### Sheets that contain hafnium: work function, mean nearest-neighbour distance and band gap

Below are calculated work function, mean nearest-neighbour distance and band gap for 7 sheets that contain hafnium. Method: LDA, program: GPAW.

```
crystal,form,work function (eV),mean nearest-neighbour distance (Å),band gap (eV)
HfTe2,3 layers,5.02,2.83,0.0
HfTaSe2S2,single layer,5.24,2.50,0.0
Hf3TaSe5S3,single layer,5.32,2.53,0.0
HfNbS4,single layer,5.60,2.46,0.0
ZrHfSn2Se8,single layer,5.94,2.65,0.0
HfSnSe4,single layer,5.98,2.65,0.0
HfSnSe2S2,single layer,6.02,2.57,0.0
```

HfTe2 has the largest mean nearest-neighbour distance in the table at 2.83 Å, and HfNbS4 the smallest at 2.46 Å. Within this table, knowing the mean nearest-neighbour distance doesn't help much in guessing the work function.